For 8 crystals that contain molybdenum we collect here the volume per atom, density and minimum optical phonon frequency, obtained from calculations with PET-OMat-S in UPET. The mean atomic mass is included for reference. It comes from the formula, not from the calculations.

```
crystal,volume per atom (Å³),mean atomic mass (u),density (g/cm³),min. optical phonon at Γ (cm⁻¹)
MoSi2C3 (P6_3mc),11.23,31,4.64,63.39
TiAl4Mo (P2/m),15.55,42,4.48,113.66
WMoO6 (Pmm2),14.33,47,5.45,-280.15
Zr2CrMo5N8 (P2/m),10.41,52,8.23,-164.47
Ba2NiMoO6 (Fm-3m),13.57,53,6.43,118.69
TiCo8Mo3 (P3m1),12.07,67,9.26,33.15
WMoC (P2_12_12),12.58,97,12.84,112.47
Rh3Mo7 (P3m1),15.38,98,10.59,-68.42
```

The volume per atom is largest for TiAl4Mo (15.55 Å³) and smallest for Zr2CrMo5N8 (10.41 Å³). No clear connection between the volume per atom and the minimum optical phonon frequency emerges from these data. TiAl4Mo and Rh3Mo7 have almost equal volume per atom, 15.55 Å³ and 15.38 Å³, yet their minimum optical phonon frequency is quite different: 113.66 cm⁻¹ for the first and -68.42 cm⁻¹ for the second. Where the table lists a negative frequency, the mode is in fact imaginary. Such a mode indicates that the structure is not stable in this form.